# Point defects in crystals that contain aluminium: change in volume per atom and substitution energy

The table below lists the change in volume per atom and substitution energy of 10 point defects in crystals that contain aluminium, all calculated with PET-MAD-S 1.6 in UPET 0.3.1.

```
crystal     crystal structure                                                                defect  change in volume (%)  substitution energy (eV)
Al2PN                    R-3m                                            Si-doped, cell of 28 atoms                 9.068                     3.559
AlGa2AsN2                P3m1                                            Sn-doped, cell of 24 atoms                 4.263                     3.724
Be5Al4Fe2                C2/m                                            Zn-doped, cell of 33 atoms                 1.850                     0.751
Al4Ga2P3N3               P3m1                                            Sn-doped, cell of 48 atoms                 1.015                     2.682
ScAlN2                   C2/m     Si-doped, +1% biaxial strain in the (001) plane, cell of 32 atoms                 0.495                     1.762
BaAl4                  I4/mmm                                            Rb-doped, cell of 25 atoms                 0.345                     1.950
Al2AsP                  P-4m2                                            Se-doped, cell of 32 atoms                 0.106                    -0.472
Al2InP3                  P3m1  Sn-doped, −2.4% biaxial strain in the (0001) plane, cell of 24 atoms                 0.015                     0.717
AlP                 NiAs type                                             S-doped, cell of 48 atoms                -0.200                    -1.494
LiAl                    Fd-3m                                            Cu-doped, cell of 32 atoms                -0.656                     0.670
```

Si-doped Al2PN has the largest change in volume per atom here, 9.068 %, while Cu-doped LiAl has the smallest change in volume per atom, -0.656 %. On the whole, the change in volume per atom goes up with the substitution energy: where the substitution energy is higher, the change in volume per atom tends to be larger too. Rb-doped BaAl4 and Zn-doped Be5Al4Fe2 go against this. Although Rb-doped BaAl4 has the higher substitution energy of the two, 1.950 eV against 0.751 eV, its change in volume per atom is smaller, 0.345 % against 1.850 %. The defect energies are for neutral defects, with atoms exchanged with the pure elements.